Crystals that contain chromium: maximum atomic spin moments

The table lists the maximum atomic spin moments of 17 crystals that contain chromium, calculated with rSCAN in VASP 6.6.1. Before these calculations, each structure was relaxed with PBEsol. The mean atomic mass requires no calculation beyond the formula.

```
crystal,structure,mean atomic mass (u),max. spin moment of an atom (μB)
Cr2AlSbSe6,R3,73,3.10
NbCr2AlSe6,R3,70,2.89
CrWN2,P-62m,66,2.26
ZrHf2Cr3N6,Amm2,57,2.87
HfTiCrN3,Imm2,53,2.70
Nb4CrN5,P-6m2,49,1.09
HfTi2CrN4,Pmmm,48,2.55
ZrHfCr4N6,P3m1,47,2.84
CrFeSi2,P2_1,41,1.15
Cr2NiO4,spinel,32,2.81
Cr2FeO4,spinel,32,3.52
TiCrN2,P3m1,32,2.61
MnCr2O4,spinel,32,4.35
Cr2O3,R-3c,30,2.74
MgCr4NiO8,F-43m,30,2.89
VCr2O6,P4_2/mnm,28,2.40
NaCrO2,R-3m,27,2.89
```

In this set, the maximum atomic spin moment is no guide to the mean atomic mass. Similar maximum atomic spin moment, different mean atomic mass: ZrHfCr4N6 with 2.84 μB and 47 u, NaCrO2 with 2.89 μB and 27 u. The mean maximum atomic spin moment is 3.09 μB among the 7 crystals that contain oxygen and 2.41 μB among the others. The largest maximum atomic spin moment belongs to MnCr2O4, at 4.35 μB. The smallest maximum atomic spin moment belongs to Nb4CrN5, at 1.09 μB. Not all crystals here are known to be makeable. Some exist only as calculated structures.